We list below the maximum gap near the Fermi level and outward shift of the neighbours of 16 point defects in crystals that contain sulfur. None of these numbers is measured: all come from PBE+D3(BJ) calculations run in GPAW.

```
crystal	crystal structure	defect	max. gap near the Fermi level (eV)	mean outward shift of neighbours (Å)
BiSCl	Pnma	S vacancy, cell of 23 atoms	1.541	-0.213
HfS2	CdI2 type	S vacancy, +3% biaxial strain in the (0001) plane, cell of 26 atoms	1.200	0.340
HfSeS	P3m1	Se vacancy, cell of 26 atoms	0.929	0.296
W2SeS3	P3m1	Se-on-S antisite (site 2 of 3), cell of 24 atoms	0.806	0.024
WMoS4	P-6m2	W-on-Mo antisite, cell of 24 atoms	0.792	0.001
GaIn5Se5S	P3m1	Se vacancy (site 2 of 5), cell of 35 atoms	0.742	0.125
Al4Se3S	P3m1	Se vacancy (site 1 of 3), cell of 31 atoms	0.740	-0.253
WSeS	P-3m1	Se-on-S antisite, cell of 24 atoms	0.722	0.025
Mo2Se3S	P3m1	Se-on-S antisite, cell of 24 atoms	0.659	0.027
Mo4Se3S5	Pm	Se-on-S antisite (site 4 of 5), cell of 24 atoms	0.628	0.025
ZrHfS4	P-3m1	Zr vacancy, cell of 35 atoms	0.582	-0.264
Ga4SeS3	Imm2	Se vacancy, cell of 31 atoms	0.570	-0.131
In4Se3S	P3m1	S-on-Se antisite (site 1 of 3), cell of 32 atoms	0.480	-0.034
WMoTe2S2	P3m1	W-on-Mo antisite, cell of 24 atoms	0.434	0.001
W2Se3S	P-3m1	Se vacancy (site 3 of 3), cell of 35 atoms	0.417	-0.057
Hf2Se3S	P-3m1	Se-on-S antisite, cell of 36 atoms	0.244	0.042
```

Of all the crystals in the table, the S vacancy in HfS2 has the largest outward shift of the neighbours, 0.340 Å, and the Zr vacancy in ZrHfS4 the smallest, −0.264 Å. The maximum gap near the Fermi level and the outward shift of the neighbours do not appear to be related in any clear way here. Although the Se vacancy in GaIn5Se5S and the Se vacancy in Al4Se3S are nearly equal in maximum gap near the Fermi level, at 0.742 eV and 0.740 eV, they differ clearly in outward shift of the neighbours, at 0.125 Å and −0.253 Å.